## Calculated minimum optical phonon frequency, Young's modulus and bulk modulus of crystals of space group Cm

Calculations with MACE-MPA-0 in MACE gave the minimum optical phonon frequency, Young's modulus and bulk modulus of 18 crystals of space group Cm, which are listed in the table.

| crystal | min. optical phonon at Γ (cm⁻¹) | Young's modulus (GPa) | bulk modulus (GPa) |
|---|---|---|---|
| MnHg5Te4Se2 | 23 | 34.2 | 36.8 |
| Cu2GeTe3 | 39 | 36.9 | 41.6 |
| AlGaIn3Sb5 | 39 | 52.7 | 44.4 |
| In5Sb2P3 | 44 | 56.4 | 53.0 |
| Al2GaSb2As | 63 | 69.9 | 54.5 |
| La4S5O | 57 | 57.3 | 59.2 |
| MgZn2CdS4 | 56 | 61.9 | 61.0 |
| AlIn5As2P4 | 56 | 73.7 | 67.7 |
| Al4SbAs3 | 71 | 82.9 | 71.3 |
| Ga5As3P2 | 74 | 99.3 | 72.6 |
| Si11Ge | 104 | 129.8 | 84.8 |
| Al3AsPN | 68 | 96.5 | 94.4 |
| In6PN5 | 60 | 100.8 | 97.4 |
| Al5Cu3Rh2 | 88 | 159.0 | 130.2 |
| Zr2HfSi2GeN8 | 62 | 183.4 | 133.0 |
| BeCu3O4 | 60 | 96.8 | 139.7 |
| LaLu3Y2O9 | 56 | 149.6 | 141.3 |
| ZrSi5SnC5 | 73 | 179.6 | 144.0 |

Crystals with a higher bulk modulus mostly had a higher Young's modulus as well. An exception appeared between BeCu3O4 and Si11Ge. The bulk modulus was 139.7 GPa for BeCu3O4 and 84.8 GPa for Si11Ge, but the Young's modulus was 96.8 GPa and 129.8 GPa, so the Young's modulus of BeCu3O4 was lower. The mean Young's modulus was 164.3 GPa for the 3 crystals that contain silicon and 81.9 GPa for all other entries. Zr2HfSi2GeN8 had the highest Young's modulus, at 183.4 GPa, and MnHg5Te4Se2 the lowest, at 34.2 GPa. Whether every crystal listed here can be synthesised was not established by the calculations. Some are known only as hypothetical structures.